Consider the 12 crystals that contain oxygen in the table below, whose band gap, formation energy and density have been obtained from rVV10 calculations run in the unnamed plane-wave code. The mean atomic mass is fixed by the formula, so it is not among the calculated results.

```
crystal             band gap (eV)  mean atomic mass (u)  formation energy (eV/atom)  density (g/cm³)
HfSi2GeO8 (Pmm2)              2.6                    36                     -2.3714              5.6
MgZrGe2O5 (P3m1)              0.9                    38                     -2.0974              4.1
GeSnO4 (P-3m1)                1.4                    43                     -1.4834              5.6
SrCaZrSnO6 (F-43m)            3.6                    43                     -2.8719              5.1
MgSnO2 (P4mm)                 1.5                    44                     -1.9083              4.0
WMoO6 (Amm2)                  0.2                    47                     -2.1671              6.1
Ca2NbBiO6 (Pmm2)              1.4                    48                     -2.5136              4.7
Nb2S3O (Pm)                   0.0                    50                     -1.4629              4.4
Au2C2SN2O (Pm)                1.6                    62                      0.0503              5.7
SnO (Cmce)                    1.3                    67                     -1.3244              6.0
Cd3PbO4 (I4mm)                0.2                    76                     -0.9461              7.3
CdHgO2 (Pmmn)                 0.0                    86                     -0.7376              9.9
```

Broadly speaking, the crystals with a higher mean atomic mass are also those with a higher formation energy, though the link is a tendency rather than a rule. A case that runs against it is Ca2NbBiO6, whose mean atomic mass of 48 u exceeds the 43 u of GeSnO4, while its formation energy of -2.5136 eV/atom is lower than the value for GeSnO4, -1.4834 eV/atom.

The same kind of reversal occurs for SrCaZrSnO6 relative to HfSi2GeO8. Here SrCaZrSnO6 is the crystal with the higher mean atomic mass, 43 u as opposed to 36 u, while its formation energy turns out to be lower than that of HfSi2GeO8 (-2.8719 eV/atom against -2.3714 eV/atom). The formation energy is highest for Au2C2SN2O, at 0.0503 eV/atom, and lowest for SrCaZrSnO6, at -2.8719 eV/atom.